Calculated values of maximum gap near the Fermi level and maximum atomic spin moment for 11 point defects in crystals that contain oxygen are collected in the table. All calculations used PBE+D3 and were run in CP2K. Structural relaxation preceded these calculations and used PBEsol.

| crystal | crystal structure | defect | max. gap near the Fermi level (eV) | max. spin moment of an atom (μB) |
|---|---|---|---|---|
| GeO2 | P4_2/mnm | P-doped, cell of 24 atoms | 0.430 | 0.943 |
| Al2O3 | C2/m | N-doped, cell of 30 atoms | 2.619 | 0.886 |
| CaMgSi2O6 | C2/c | Bi-doped, cell of 40 atoms | 3.679 | 0.883 |
| GeTe2O6 | P2_1/c | 8.33% F | 1.662 | 0.833 |
| LiAlSn2O6 | R3 | Sn vacancy (site 1 of 2), cell of 39 atoms | 1.488 | 0.667 |
| Si2SnO6 | C2 | Sb-doped, cell of 36 atoms | 1.568 | 0.497 |
| La3Al3N2O6 | Cm | Al vacancy (3-fold site), cell of 27 atoms | 2.346 | 0.350 |
| AlGaIn2O6 | R3 | Pb-doped, cell of 40 atoms | 1.045 | 0.342 |
| SiO2 | P4_12_12 | Ga-doped, cell of 24 atoms | 5.809 | 0.164 |
| AlGa2InO6 | R3 | Hg-doped, cell of 40 atoms | 2.007 | 0.138 |
| Zn2CuAs2O8 | P-1 | P-doped, cell of 26 atoms | 1.455 | 0.000 |

The smallest maximum gap near the Fermi level, 0.430 eV, belongs to P-doped GeO2, and the largest, 5.809 eV, to Ga-doped SiO2. Knowing the maximum atomic spin moment of a crystal in this set says little about its maximum gap near the Fermi level. A mean maximum gap near the Fermi level of 3.685 eV is found for the 3 crystals that contain silicon, compared with 1.631 eV for all others.